In this example, GPAW 26.7.0 and PBEsol were used to calculate the band gaps for 6 crystals of space group Cm, and the results are collected in the table below. As a preparation step, all crystal structures were relaxed with PBE. Keep in mind that the mean atomic mass needs no calculation of this kind, since the formula already fixes it.

| crystal | band gap (eV) | mean atomic mass (u) |
|---|---|---|
| TaNbSe5 | 0.47 | 95.5 |
| Ti2NiMo3 | 0.00 | 73.7 |
| TaNbS5 | 0.56 | 62.0 |
| Ti5Nb | 0.00 | 55.4 |
| TaNbO5 | 2.79 | 50.6 |
| Si11Sn | 0.20 | 35.6 |

Here is a series in which only one element moves down its group: TaNbO5 2.79 eV, TaNbS5 0.56 eV, TaNbSe5 0.47 eV. The band gap drops with each step. Next, look at mean atomic mass against band gap. Here the values do not follow any clear pattern. Splitting the table into two groups helps. Those that contain tantalum, 3 crystals in all, average 1.27 eV in band gap, compared with 0.07 eV for the rest.